This page gathers mean nearest-neighbour distance, effective hole mass, band gap and density for 10 crystals that contain oxygen. None of these numbers are measured. They come from WC calculations run in SIESTA 5.4.2.

```
crystal           mean nearest-neighbour distance (Å)  hole mass (mₑ)  band gap (eV)  density (g/cm³)
La2ScAlO6 (C2/m)                                 2.03             1.4          3.903            6.191
ScAlIn2O6 (C2/m)                                 1.97             1.3          1.494            5.948
MgNi2O3 (P-3m1)                                  2.09             1.4          0.399            5.734
Sr2SnO4 (I4/mmm)                                 2.15             1.4          2.478            5.645
Sr2ScNbO6 (I4/m)                                 2.12             2.1          2.953            5.229
SrO (rock salt)                                  2.57             0.8          3.169            5.092
ScAlGa2O6 (C2/m)                                 1.87             1.1          1.656            5.002
MgCdO2 (P-4m2)                                   2.05             0.6          0.997            4.952
Ca2Zn2SO3 (Pmm2)                                 2.21             0.5          1.346            4.404
Li3AlGa2SO5 (P1)                                 1.99             1.0          2.938            4.161
```

The highest density in the table belongs to La2ScAlO6 (6.191 g/cm³). The lowest density belongs to Li3AlGa2SO5 (4.161 g/cm³). If you compare pairs of crystals, the one with the higher density mostly also has the larger effective hole mass. Not every pair follows this. For ScAlIn2O6 the density is 5.948 g/cm³ and the effective hole mass is 1.3 mₑ. For Sr2ScNbO6 they are 5.229 g/cm³ and 2.1 mₑ. So the higher density here comes with the smaller effective hole mass. Averaged over the 4 crystals that contain scandium, the density is 5.593 g/cm³, compared with 4.998 g/cm³ for the rest.